## Elastic constant C33 and formation energy across crystals that contain calcium

The table below lists the elastic constant C33 and formation energy of 7 crystals that contain calcium, all calculated with PBEsol in VASP.

| crystal | C33 (GPa) | formation energy (eV/atom) |
|---|---|---|
| CaF2 (rutile) | 140 | -3.9009 |
| Ca2MgP2O8 (R-3m) | 271 | -2.8148 |
| SrCa2S3 (P-3m1) | 100 | -2.1904 |
| CaCN2 (R-3m) | 211 | -0.9565 |
| CaMg2Sb2 (P-3m1) | 69 | -0.7198 |
| CaPd5 (P6/mmm) | 268 | -0.3353 |
| CaZn5 (P6/mmm) | 176 | -0.2301 |

The highest formation energy belongs to CaZn5 (-0.2301 eV/atom), the lowest to CaF2 (-3.9009 eV/atom). There is no clear trend linking formation energy to elastic constant C33 among these crystals. Ca2MgP2O8 and CaPd5 are close in elastic constant C33, 271 GPa against 268 GPa. In formation energy they sit well apart, -2.8148 eV/atom against -0.3353 eV/atom.